**Maximum shift of a host atom and gap between filled and empty levels of point defects in crystals that contain oxygen**

The values below are calculated with PBEsol in Quantum ESPRESSO and cover the maximum shift of a host atom and gap between filled and empty levels of 13 point defects in crystals that contain oxygen.

| crystal | crystal structure | defect | max. shift of a host atom (Å) | gap between filled and empty levels (eV) |
|---|---|---|---|---|
| NbBO4 | I4_1/amd | Nb vacancy, cell of 35 atoms | 0.10 | 0.00 |
| AlIn3O6 | R3 | Li interstitial, cell of 41 atoms | 0.33 | 0.00 |
| InGaZnO4 | R3m | Ga vacancy, cell of 27 atoms | 0.44 | 0.00 |
| WO3 | P-42_1m | Li interstitial, cell of 33 atoms | 0.19 | 0.00 |
| ZrMnO3 | R-3 | Mn interstitial, cell of 41 atoms | 0.51 | 0.00 |
| HfTiSO | P3m1 | Ti-on-Hf antisite, cell of 36 atoms | 0.05 | 0.00 |
| CdO | wurtzite | H interstitial, cell of 37 atoms | 0.84 | 0.00 |
| Cr2O3 | R-3c | Cr vacancy, cell of 39 atoms | 0.13 | 0.11 |
| TiSnPb2O6 | I4mm | O interstitial, cell of 31 atoms | 0.59 | 0.16 |
| HfO2 | P2_1/c | Hf interstitial, cell of 25 atoms | 0.28 | 0.30 |
| BeSO4 | I-4 | Be vacancy, cell of 29 atoms | 0.38 | 0.39 |
| HfTiO4 | P2_1 | Hf-on-Ti antisite, cell of 24 atoms | 0.10 | 2.74 |
| SiO2 | I-4m2 | O vacancy (site 3 of 3), cell of 29 atoms | 0.26 | 4.85 |

Across the table, the gap between filled and empty levels does not follow the maximum shift of a host atom in any clear way. The H interstitial in CdO has the largest maximum shift of a host atom in the table (0.84 Å), and the Ti-on-Hf antisite in HfTiSO has the smallest maximum shift of a host atom (0.05 Å). Crystals that contain hafnium, 3 in number, reach a mean maximum shift of a host atom of 0.14 Å, while the others reach 0.38 Å.